## Calculated outward shift of the neighbours and maximum shift of a host atom for point defects in crystals that contain gallium

For 9 point defects in crystals that contain gallium, MACE-MPA-0+D3(BJ) calculations in MACE 0.3.16 yield the outward shift of the neighbours and maximum shift of a host atom shown in the table.

| crystal | crystal structure | defect | mean outward shift of neighbours (Å) | max. shift of a host atom (Å) |
|---|---|---|---|---|
| GaIn3Se4 | P3m1 | In vacancy (site 3 of 3), cell of 31 atoms | -0.77 | 1.37 |
| Al3Ga5Se6S2 | P3m1 | Se vacancy (site 6 of 6), cell of 47 atoms | -0.48 | 0.48 |
| Ga3As2P | P3m1 | As vacancy (site 2 of 2), cell of 23 atoms | -0.44 | 0.46 |
| AlGaIn2P4 | I-4 | In vacancy (site 1 of 2), cell of 31 atoms | -0.24 | 0.24 |
| AlGaIn2O6 | P-6m2 | Al-on-In antisite, cell of 30 atoms | -0.20 | 0.20 |
| Ga2In2TeSe3 | P3m1 | In vacancy (next to 1 Ga and 3 Te), cell of 31 atoms | -0.18 | 2.10 |
| Al5GaN6 | P31m | N vacancy (site 1 of 3), cell of 35 atoms | -0.09 | 0.24 |
| Ga3InSe4 | P3m1 | In vacancy, cell of 31 atoms | 0.02 | 1.50 |
| Ga2SeS | P-6m2 | Se-on-S antisite, cell of 32 atoms | 0.02 | 0.02 |

The outward shift of the neighbours gives no useful indication of the maximum shift of a host atom here.